**Films with (110) faces: surface energy and mean nearest-neighbour distance**

The table below lists the surface energy and mean nearest-neighbour distance of 7 films with (110) faces, calculated with PET-MAD-S 1.6 in UPET.

```
crystal       crystal structure    film  surface energy (J/m²)  mean nearest-neighbour distance (Å)
InAs(110)             rock salt  12.0 Å                   0.60                                2.750
Ba4P2O(110)                Cmce   6.5 Å                   0.52                                2.749
TiZn(110)             CsCl type   6.6 Å                   2.05                                2.663
BaCaSi4(110)             C222_1  13.0 Å                   0.61                                2.628
W2Mo(110)                  Cmme   6.4 Å                   3.63                                2.590
MoSi2(110)               I4/mmm   6.8 Å                   2.20                                2.530
AgSe(110)           zinc blende  12.4 Å                   0.33                                2.528
```

The surface energy ranges from 0.33 J/m² for AgSe(110) to 3.63 J/m² for W2Mo(110). Sorting the entries by surface energy gives no recognizable pattern in the mean nearest-neighbour distance.